Here you find 11 films with (11-20) faces that contain germanium with their surface energy and mean nearest-neighbour distance, all calculated with SevenNet-l3i5 using SevenNet.

| crystal | crystal structure | film | surface energy (J/m²) | mean nearest-neighbour distance (Å) |
|---|---|---|---|---|
| GeSn2C(11-20) | P3m1 | 5.9 Å | 0.08 | 2.211 |
| GeSnSe2(11-20) | R3m | 4.1 Å | 0.13 | 2.646 |
| CdGeN2(11-20) | R3m | 6.7 Å | 0.57 | 1.918 |
| SrAlGe(11-20) | P-6m2 | 8.6 Å | 0.64 | 2.779 |
| SiGe2C(11-20) | P3m1 | 7.2 Å | 0.70 | 2.088 |
| Si4Ge2SnC3(11-20) | R3m | 5.3 Å | 0.74 | 2.019 |
| SnGeSiC(11-20) | P3m1 | 7.4 Å | 0.83 | 2.044 |
| ZnGeN2(11-20) | P3m1 | 4.8 Å | 1.18 | 1.855 |
| MgGeO3(11-20) | R-3 | 7.4 Å | 1.27 | 1.894 |
| Ni2Pt2SiGe(11-20) | P3m1 | 3.9 Å | 1.32 | 2.299 |
| Mn2CoIrGe2(11-20) | P-6m2 | 4.1 Å | 1.52 | 2.486 |

The surface energy ranges from 0.08 J/m² for GeSn2C(11-20) up to 1.52 J/m² for Mn2CoIrGe2(11-20). The surface energy and mean nearest-neighbour distance columns show no clear relation to each other. The 4 crystals that contain tin have a mean surface energy of 0.45 J/m². For the others the mean is 1.03 J/m².